Below are calculated values for 9 crystals that contain lanthanum. The table gives the density, minimum direct gap and mean nearest-neighbour distance, computed with RPBE in VASP 6.6.1.

| crystal | structure | density (g/cm³) | minimum direct gap (eV) | mean nearest-neighbour distance (Å) |
|---|---|---|---|---|
| LaLu2YO6 | P4/mmm | 7.36 | 2.12 | 2.2865 |
| LaYAl2O6 | P4/mmm | 5.76 | 3.56 | 2.0411 |
| LaYAl2O6 | R32 | 5.68 | 4.63 | 2.0177 |
| LaLuAl2O6 | R32 | 7.06 | 4.96 | 2.0067 |
| LaAl2BiO6 | R32 | 7.26 | 2.74 | 2.0425 |
| LaAlO3 | I4/mcm | 6.24 | 3.76 | 2.0554 |
| LaTaO4 | P-4m2 | 8.08 | 2.76 | 2.1700 |
| LaScAl2O6 | R32 | 5.14 | 3.77 | 1.9922 |
| LaFe2BiO6 | R3 | 7.07 | 1.05 | 2.0616 |

Crystals with a larger mean nearest-neighbour distance mostly have a higher density as well. LaYAl2O6 (P4/mmm) and LaLuAl2O6 go against this. LaYAl2O6 (P4/mmm) has a larger mean nearest-neighbour distance (2.0411 Å against 2.0067 Å), yet its density is lower (5.76 g/cm³ against 7.06 g/cm³). At the top of the range in density is LaTaO4, with 8.08 g/cm³. At the bottom is LaScAl2O6, with 5.14 g/cm³. Of the crystals in the table, 6 contain aluminium. They average 6.19 g/cm³ in density. The remaining crystals average 7.50 g/cm³.

Measured volumes are usually slightly smaller than those from RPBE. So the calculated densities are slightly too low.